Values of minimum optical phonon frequency, minimum direct gap and lattice parameter c in a set of crystals of space group Cm that contain oxygen

We calculated the minimum optical phonon frequency, minimum direct gap and lattice parameter c of 6 crystals of space group Cm that contain oxygen with LDA, using the unnamed code, and list them in the following table.

```
crystal     min. optical phonon at Γ (cm⁻¹)  minimum direct gap (eV)   c (Å)
ScAlGa2O6                             107.3                    3.491  5.7997
La3LuO6                                73.2                    3.873  6.5417
Ti2SnPb3O9                            -44.9                    2.559  6.8421
HfTi2Pb3O9                             33.9                    2.420  6.8742
ZrTi2Pb3O9                             37.5                    2.421  6.8957
NaLaZr2O6                             -83.3                    3.529  8.2208
```

NaLaZr2O6 has the largest lattice parameter c (8.2208 Å) and ScAlGa2O6 the smallest lattice parameter c (5.7997 Å). Crystals with a higher minimum optical phonon frequency tend to have a smaller lattice parameter c. Exceptions exist. One is ZrTi2Pb3O9, whose minimum optical phonon frequency of 37.5 cm⁻¹ is higher than the -44.9 cm⁻¹ of Ti2SnPb3O9, while its lattice parameter c of 6.8957 Å is larger than the 6.8421 Å of Ti2SnPb3O9. A negative frequency in the table marks an imaginary phonon mode. Where one appears, the structure is not stable in this form.